Worked example: net spin moments per atom of crystals that contain oxygen

We start from a table of 10 crystals that contain oxygen. The columns give the net spin moments per atom, which were obtained from r2SCAN calculations run in the unnamed code. Keep in mind that the geometries come from an earlier relaxation with PBEsol. The mean atomic mass listed here follows from the formula and does not depend on the calculations.

```
crystal,mean atomic mass (u),net moment per atom (μB)
V2NiO6 (P-1),28.5,0.22
MgCuO2 (R-3m),30.0,0.25
NbVO4 (I4_1md),34.6,0.33
HfTiV2O8 (P1),38.0,0.17
Y2MnNiO6 (P-6m2),38.7,0.42
CdNi2O4 (spinel),42.0,0.29
SrRuO3 (Imma),47.3,0.40
Hf2TiVO8 (C222),48.6,0.08
HfVO4 (P2_1/c),48.9,0.17
Ta2NbVO8 (Imm2),52.8,0.30
```

In this set of crystals, knowing the net spin moment per atom tells us little about the mean atomic mass.